Crystals that contain sulfur: band gap and density

Calculated values of band gap and density are given for 11 crystals that contain sulfur. The calculations used r2SCAN in VASP. Unlike the other columns, the mean atomic mass comes from the formula alone.

| crystal | structure | mean atomic mass (u) | band gap (eV) | density (g/cm³) |
|---|---|---|---|---|
| NaS4I | I4_1/amd | 46.35 | 0.000 | 2.622 |
| TiS2 | I4_1/amd | 37.33 | 0.000 | 3.089 |
| MgSnS2 | Pmm2 | 51.78 | 0.204 | 3.996 |
| CuS | P4_2/mmc | 47.80 | 0.000 | 4.453 |
| W3S7O2 | Cmmm | 67.33 | 0.000 | 4.533 |
| Ba2SO | Pmma | 80.68 | 1.704 | 5.126 |
| Cd2TeS | P6_3mc | 96.12 | 0.456 | 5.297 |
| Sn3PbSeS3 | Imma | 92.31 | 0.000 | 5.950 |
| Nb2Mo2Se5S | Pm | 80.46 | 0.000 | 6.776 |
| Hg6TeSeS4 | P3m1 | 128.20 | 0.000 | 7.539 |
| HgS | NiAs type | 116.33 | 0.000 | 8.908 |

The density of HgS is the highest in the table, at 8.908 g/cm³, and that of NaS4I the lowest, at 2.622 g/cm³. As a tendency, a higher mean atomic mass goes with a higher density. Compare Cd2TeS with Nb2Mo2Se5S: the mean atomic mass is 96.12 u against 80.46 u, so higher for Cd2TeS, while the density of Cd2TeS is lower, 5.297 g/cm³ against 6.776 g/cm³. Cd2TeS ends up less dense than Nb2Mo2Se5S even with its heavier atoms. The reason is the room they take up, 30.133 Å³ per atom against 19.720 Å³, since density is mean atomic mass over volume per atom. Splitting the table, the 3 crystals that contain selenium give a mean density of 6.755 g/cm³, and the rest give 4.753 g/cm³.